We look at 14 point defects in crystals that contain tellurium in this table. The columns hold the change in volume per atom and density of states near the Fermi level. Every value was calculated with Quantum ESPRESSO using rev-vdW-DF2.

| crystal | crystal structure | defect | change in volume (%) | DOS within 0.4 eV of the Fermi level (states/eV per atom) |
|---|---|---|---|---|
| TaWTe4 | P-6m2 | 25% I | -0.685 | 0.850 |
| TiTe2 | CdI2 type | Cl-doped, cell of 27 atoms | -0.505 | 0.576 |
| B2TeC | R3m | 14.3% As | -1.503 | 0.175 |
| HfTeSe | P-6m2 | 12.5% Ta | -1.399 | 0.489 |
| TiMoTe2S2 | P-6m2 | Sb-doped, cell of 24 atoms | 5.593 | 0.595 |
| ZrTeSe | P-6m2 | 25% Sb | -2.221 | 0.589 |
| GaGe2SbTe5 | P3m1 | 20% As | -4.811 | 0.398 |
| TiMoTe4 | P-6m2 | 25% Sb | -2.172 | 0.812 |
| PtTeSe | C2/m | 25% In | 3.558 | 0.354 |
| TiWTe2Se2 | P-6m2 | 25% P | -1.998 | 0.650 |
| GaGe2BiTe5 | P3m1 | 5% Br | 0.625 | 0.374 |
| TaWTe2Se2 | P3m1 | 25% N, +2% biaxial strain in the (0001) plane | -6.138 | 0.457 |
| W4Te5S3 | Pm | 25% Ta | 0.770 | 0.368 |
| ScGe2BiTe5 | R3m | 12.5% Al | -0.846 | 0.323 |

Start with the extremes. TaWTe4 with 25% I has the highest density of states near the Fermi level in the table, at 0.850 states/eV per atom. B2TeC with 14.3% As has the lowest, at 0.175 states/eV per atom. Now compare change in volume per atom and density of states near the Fermi level. In this table there is no clear relation between them. Look at the 4 crystals that contain titanium. On average their density of states near the Fermi level is 0.658 states/eV per atom. For all the others it is 0.438 states/eV per atom.